## Overview of the calculated Debye temperature and mean nearest-neighbour distance of crystals that contain aluminium

The table collects the calculated Debye temperature and mean nearest-neighbour distance of 11 crystals that contain aluminium, obtained with SevenNet-l3i5 as implemented in SevenNet.

| crystal | structure | elastic Debye temperature (K) | mean nearest-neighbour distance (Å) |
|---|---|---|---|
| Li4Al3GaO8 | P1 | 630.5 | 1.8404 |
| MgAl4CdO8 | F-43m | 641.1 | 1.9614 |
| YAlO3 | R32 | 572.2 | 2.0257 |
| AlIn3N4 | Pm | 430.1 | 2.0399 |
| LaAl2BiO6 | Fm-3m | 561.8 | 2.0589 |
| Al2B2SbAs3 | Cm | 332.6 | 2.2339 |
| AlGaAg2S4 | I-4 | 248.1 | 2.3584 |
| AlGaAsP | I2_12_12_1 | 358.9 | 2.4036 |
| TiAlP2 | P-4m2 | 371.0 | 2.4094 |
| Al3GaSb2P2 | P-4m2 | 310.7 | 2.4942 |
| Hf8Al3Ga | P422 | 219.8 | 2.7959 |

The Debye temperature is highest for MgAl4CdO8 (641.1 K) and lowest for Hf8Al3Ga (219.8 K). Crystals with a larger mean nearest-neighbour distance tend to have a lower Debye temperature. An exception to this tendency is provided by TiAlP2 and Al2B2SbAs3: TiAlP2 has the larger mean nearest-neighbour distance of the two (2.4094 Å against 2.2339 Å), yet its Debye temperature (371.0 K) is higher than that of Al2B2SbAs3 (332.6 K). Averaged over the 4 crystals that contain oxygen, the Debye temperature is 601.4 K. For the other crystals, the average is 324.5 K.